Below we give the minimum optical phonon frequency, volume per atom and maximum zone-centre phonon frequency without LO shift for 11 crystals that contain indium, as calculated with PET-OMat-S in UPET. We derive the mean atomic mass from each formula, independently of the calculations.

| crystal | structure | min. optical phonon at Γ (cm⁻¹) | volume per atom (Å³) | max. phonon at Γ, no LO shift (cm⁻¹) | mean atomic mass (u) |
|---|---|---|---|---|---|
| Al4InBN6 | P3m1 | 62.3 | 10.73 | 1124 | 26.47 |
| Al3In2As3N8 | Pm | 39.6 | 13.34 | 834 | 40.46 |
| InAlN2 | P-6m2 | -339.2 | 12.91 | 653 | 42.45 |
| Sc3In2N5 | C2/m | 110.2 | 12.13 | 558 | 43.45 |
| Ga2In3N5 | Cm | 97.1 | 14.24 | 609 | 55.39 |
| Y3In2N5 | R-3m | 69.4 | 14.04 | 558 | 56.64 |
| Al3In4As4P3 | R3m | 30.6 | 25.56 | 433 | 66.63 |
| In2SnSe4 | I-4m2 | -73.0 | 27.48 | 206 | 94.89 |
| In3SbAsP | Imm2 | 41.2 | 30.73 | 269 | 95.35 |
| LuMgIn3Tl3 | P-4m2 | 36.1 | 26.20 | 127 | 144.61 |
| InCuPtPb | F-43m | 47.8 | 19.66 | 110 | 145.16 |

The volume per atom and the mean atomic mass follow a common trend: where the volume per atom is larger, the mean atomic mass is usually higher too. Compared with InCuPtPb, In2SnSe4 has a larger volume per atom (27.48 Å³ against 19.66 Å³), yet a lower mean atomic mass (94.89 u against 145.16 u), contrary to the trend. The table spans volume per atom values between 10.73 Å³, for Al4InBN6, and 30.73 Å³, for In3SbAsP.

We list imaginary phonon frequencies as negative numbers. Any negative entry therefore indicates that the structure is unstable in the form given.